### Shear modulus and density across crystals of space group Cmmm

We collect here the shear modulus and density of 7 crystals of space group Cmmm. PBEsol calculations in the unnamed code provide every value.

```
crystal     shear modulus (GPa)  density (g/cm³)
ThLaPt4Si4                   48           11.838
LuWO4                        76            9.411
LaWO4                        50            7.519
ScWO4                        88            7.049
ZrTi2N                       91            5.667
ZrTi2C                       66            5.352
Sc4AlInN6                   148            5.103
```

At the top of the range in shear modulus stands Sc4AlInN6 with 148 GPa. At the bottom stands ThLaPt4Si4 with 48 GPa. As a rule, the crystals with the higher density show the lower shear modulus. One exception involves ScWO4 and ZrTi2C. Although ScWO4 has the higher density, with 7.049 g/cm³ against 5.352 g/cm³, its shear modulus of 88 GPa is higher than that of ZrTi2C, 66 GPa.